**Fermi velocity, density of states near the Fermi level and mean nearest-neighbour distance for a set of crystals that contain copper**

For 11 crystals that contain copper, the Fermi velocity, density of states near the Fermi level and mean nearest-neighbour distance were calculated with vdW-DF-cx using SIESTA 5.4.2, and the results are collected in the following table. Derived from the formula alone, the mean atomic mass is not a calculated result.

| crystal | structure | mean Fermi velocity (×10⁵ m/s) | DOS within 0.2 eV of the Fermi level (states/eV per atom) | mean atomic mass (u) | mean nearest-neighbour distance (Å) |
|---|---|---|---|---|---|
| InCuO2 | R3m | 1.82 | 0.370 | 53 | 2.073 |
| Li2CuBi | Heusler | 7.26 | 0.333 | 72 | 2.790 |
| CuGeAsSe | R3m | 4.09 | 0.169 | 73 | 2.399 |
| Ga2Cu | P4/mmm | 10.82 | 0.266 | 68 | 2.534 |
| InCuAgRh | Pmmm | 6.86 | 0.234 | 97 | 2.722 |
| Cu2Ag | P-3m1 | 11.61 | 0.280 | 78 | 2.563 |
| LiCuBi | half-Heusler | 7.29 | 0.458 | 93 | 2.735 |
| CuO | P4_2/mmc | 3.08 | 0.537 | 40 | 1.942 |
| CuSe | P4/nmm | 4.32 | 0.709 | 71 | 2.464 |
| AlCuBrN | R3m | 3.22 | 0.393 | 46 | 2.069 |
| MgCuSeS | P3m1 | 3.31 | 0.569 | 50 | 2.355 |

Where the mean nearest-neighbour distance is larger, the mean atomic mass is mostly higher too. Against this trend, Li2CuBi has a larger mean nearest-neighbour distance than InCuAgRh (2.790 Å and 2.722 Å), but a mean atomic mass that is lower, 72 u as opposed to 97 u. Likewise, Ga2Cu has a larger mean nearest-neighbour distance than CuGeAsSe (2.534 Å versus 2.399 Å), while its mean atomic mass is lower, with 68 u for Ga2Cu against 73 u for CuGeAsSe.